### Crystals of space group C2: computed lattice parameter c, shear modulus and Debye temperature

We calculated lattice parameter c, shear modulus and Debye temperature for 6 crystals of space group C2 with r2SCAN in GPAW 26.7.0, and the results are collected in the table below.

| crystal | c (Å) | shear modulus (GPa) | elastic Debye temperature (K) |
|---|---|---|---|
| Al3GaRu2 | 4.9733 | 110.60 | 545 |
| Al3GaOs2 | 4.9881 | 122.57 | 468 |
| Cd2Ge2AsP3 | 5.8300 | 37.01 | 322 |
| Li2Ga2TeS3 | 5.8961 | 21.00 | 289 |
| Li2Ga2TeSe3 | 6.0720 | 18.00 | 232 |
| Cs2AlGaS4 | 5.8578 | 7.95 | 165 |

In most cases a higher Debye temperature goes along with a higher shear modulus. Al3GaRu2 and Al3GaOs2 are a case where it does not hold. Al3GaRu2 has 545 K for Debye temperature and Al3GaOs2 has 468 K, yet the shear modulus of Al3GaRu2 is lower, at 110.60 GPa against 122.57 GPa.